Crystals that contain nickel: elastic constant C12, elastic constant C44 and density

Below are the elastic constant C12, elastic constant C44 and density of 9 crystals that contain nickel. All values come from PET-OMAD-S calculations run in UPET.

| crystal | structure | C12 (GPa) | C44 (GPa) | density (g/cm³) |
|---|---|---|---|---|
| Ni2BrN | P-4m2 | 163.3 | 17 | 6.0 |
| TiNiGe | half-Heusler | 98.5 | 88 | 6.8 |
| HfNiRuSi2 | I-4m2 | 161.3 | 90 | 9.3 |
| LiNi2P2 | I4/mmm | 62.2 | 43 | 4.9 |
| Al3NiCu2 | P4/mmm | 128.4 | 85 | 5.9 |
| Ni3S4 | Fd-3m | 96.4 | 43 | 5.0 |
| NiP2 | Pa-3 | 90.1 | 69 | 5.1 |
| NiW3 | Cu3Au type | 213.1 | 137 | 17.6 |
| NiAs2 | Pa-3 | 76.2 | 45 | 7.4 |

Where the density is higher, the elastic constant C44 is usually higher too. For Ni2BrN and NiP2, things go the other way: Ni2BrN leads in density with 6.0 g/cm³ against 5.1 g/cm³, but its elastic constant C44 is lower, at 17 GPa compared with 69 GPa. The density of Ni2BrN (6.0 g/cm³) is close to that of Al3NiCu2 (5.9 g/cm³), but the elastic constant C44 is not: 17 GPa compared with 85 GPa. The highest density in the table belongs to NiW3, at 17.6 g/cm³, and the lowest to LiNi2P2, at 4.9 g/cm³.